We calculated the density and density of states near the Fermi level of 12 crystals that contain hafnium with PBE in Quantum ESPRESSO 7.5. The results are collected in the table below. The mean atomic mass follows from the chemical formula alone, so it is not a calculated result.

| crystal | density (g/cm³) | mean atomic mass (u) | DOS within 0.2 eV of the Fermi level (states/eV per atom) |
|---|---|---|---|
| SrCaHfAlO6 (F-43m) | 5.780 | 42.9 | 0.458 |
| HfTi4N5 (I4/m) | 7.246 | 44.0 | 0.431 |
| HfNb4N5 (I4/mmm) | 9.328 | 62.0 | 0.376 |
| Hf2Ti2CN3 (R3m) | 9.647 | 63.3 | 0.364 |
| Zr2HfCN2 (I4mm) | 9.013 | 66.8 | 0.264 |
| HfTaO4 (P-4m2) | 10.658 | 70.6 | 0.686 |
| ZrHfN2 (C2/m) | 10.367 | 74.4 | 0.320 |
| Hf3TiC2N2 (P4mm) | 11.257 | 79.4 | 0.246 |
| Hf4TiCN4 (R3m) | 11.988 | 83.0 | 0.308 |
| Hf3TaN4 (R-3m) | 13.996 | 96.6 | 0.347 |
| HfW2N3 (P-3m1) | 15.162 | 98.0 | 0.417 |
| Hf4AlCdC2 (P-6m2) | 10.552 | 109.7 | 0.448 |

Of all crystals in the table, HfW2N3 has the highest density and SrCaHfAlO6 the lowest. The mean atomic mass and the density tend to rise together: a higher mean atomic mass usually goes with a higher density.

Hf4AlCdC2 and Hf4TiCN4 do not follow this tendency. Hf4AlCdC2 has the higher mean atomic mass (109.7 u against 83.0 u), but its density is lower (10.552 g/cm³ against 11.988 g/cm³). Compare the two quantities that make up density. The mean atomic mass is larger for Hf4AlCdC2, which on its own would raise its density. The volume per atom, 17.259 Å³ for Hf4AlCdC2 against 11.495 Å³ for Hf4TiCN4, is also larger, and this effect is stronger. That is why Hf4AlCdC2 is the less dense of the two. With PBE, calculated volumes tend to be slightly too large. As a result, the densities come out slightly too low.